Here we look at 6 crystals of space group I4mm. Their minimum direct gap, mean nearest-neighbour distance and density were calculated with PBE, using ABINIT 10.8.3, and are given in the table. The mean atomic mass column is simply worked out from each formula.

| crystal | mean atomic mass (u) | minimum direct gap (eV) | mean nearest-neighbour distance (Å) | density (g/cm³) |
|---|---|---|---|---|
| KLi2AuO2 | 46.99 | 3.21 | 2.1230 | 5.230 |
| CaTi2PbO6 | 43.90 | 2.36 | 1.9751 | 5.441 |
| Cs2SnI4BrCl | 111.94 | 0.46 | 3.0644 | 4.105 |
| Rb2SnI4BrCl | 101.40 | 0.42 | 3.0363 | 3.929 |
| K2SnI4BrCl | 91.10 | 0.41 | 3.0146 | 3.672 |
| TaVO5 | 44.56 | 0.21 | 1.8094 | 4.295 |

The largest mean nearest-neighbour distance we found belongs to Cs2SnI4BrCl, at 3.0644 Å. The smallest belongs to TaVO5, at 1.8094 Å. Crystals with a larger mean nearest-neighbour distance mostly also have a higher mean atomic mass. One case that goes against this is CaTi2PbO6 compared with TaVO5. With a mean nearest-neighbour distance of 1.9751 Å against 1.8094 Å, CaTi2PbO6 has the larger mean nearest-neighbour distance, but its mean atomic mass of 43.90 u is lower than the 44.56 u of TaVO5. The mean nearest-neighbour distance rises steadily along K2SnI4BrCl 3.0146 Å, Rb2SnI4BrCl 3.0363 Å, Cs2SnI4BrCl 3.0644 Å, where one element moves down its group of the periodic table.